Below are the volume per atom, maximum zone-centre phonon frequency without LO shift and minimum optical phonon frequency of 17 crystals that contain antimony. None of these numbers comes from experiment. They were all calculated in UPET at the PET-OMat-S level.

```
crystal          structure  volume per atom (Å³)  max. phonon at Γ, no LO shift (cm⁻¹)  min. optical phonon at Γ (cm⁻¹)
GaIn3Sb3As              Cm                  33.0                                   219                            32.48
Al4In4Sb5As3          P3m1                  30.7                                   335                            20.32
Al3Ga3Sb5P            P3m1                  28.6                                   403                            30.57
GaInSbP                R3m                  28.3                                   315                            47.43
Ga5InSb5N             Pmm2                  27.2                                   311                          -127.58
AlGa4Sb2As3            R3m                  26.3                                   351                            35.62
Al5Sb2As2P             R3m                  25.5                                   419                            41.66
MgScBiSb            P4/nmm                  25.3                                   242                            48.83
SrHfSb2S2             P4mm                  24.7                                   274                          -103.19
Al4Ga2SbAs5           P3m1                  24.7                                   359                            36.43
Ga4Sb3N              P-43m                  24.4                                   402                            67.63
InB2Sb3               Imm2                  23.1                                   529                            55.10
GaInSbN                R3m                  22.4                                   506                            56.73
Y2Ni2BiSb              R3m                  22.1                                   191                            94.72
MgSb2C2              P-3m1                  18.9                                   610                            55.39
FeNiSb        half-Heusler                  16.8                                   221                           155.88
Cu2Ru2SbAs            P4mm                  16.4                                   242                            92.07
```

Which crystal has the highest maximum zone-centre phonon frequency without LO shift? It is MgSb2C2, at 610 cm⁻¹. The lowest belongs to Y2Ni2BiSb, at 191 cm⁻¹. Look at the maximum zone-centre phonon frequency without LO shift and minimum optical phonon frequency columns side by side. No clear trend appears in this set. The maximum zone-centre phonon frequency without LO shift of GaIn3Sb3As is 219 cm⁻¹. That of FeNiSb is 221 cm⁻¹, almost the same. The minimum optical phonon frequency values are 32.48 cm⁻¹ and 155.88 cm⁻¹. These differ clearly.

In this table, a negative phonon frequency stands for an imaginary one. An imaginary frequency means the structure is not stable in this form. Keep in mind that not every crystal here has been made. Some exist only on paper, and the calculations cannot tell which.